The table lists the minimum direct gap and formation energy of 7 crystals of space group Cmm2 that contain sulfur, calculated with PBEsol in GPAW. Unlike the other columns, the mean atomic mass comes from the formula alone.

| crystal | mean atomic mass (u) | minimum direct gap (eV) | formation energy (eV/atom) |
|---|---|---|---|
| Mg3CdSe2S2 | 50.9 | 2.11 | -1.1328 |
| Mg5Cd3S8 | 44.7 | 2.22 | -1.1291 |
| Mg3HgSe2S2 | 61.9 | 1.51 | -1.0357 |
| MgZn3Se2S2 | 55.3 | 1.73 | -0.8709 |
| Zn3CdSe2S2 | 66.3 | 1.21 | -0.6916 |
| Zn3PbSe2S2 | 78.2 | 1.54 | -0.5500 |
| Zn3SnSe2S2 | 67.1 | 1.51 | -0.5364 |

Of these crystals, Mg5Cd3S8 has the largest minimum direct gap, at 2.22 eV, and Zn3CdSe2S2 the smallest minimum direct gap, at 1.21 eV. A higher mean atomic mass tends to go with a smaller minimum direct gap. The tendency fails for Zn3PbSe2S2 compared with Zn3CdSe2S2: mean atomic mass 78.2 u against 66.3 u, yet minimum direct gap 1.54 eV against 1.21 eV, so its minimum direct gap is larger despite its higher mean atomic mass.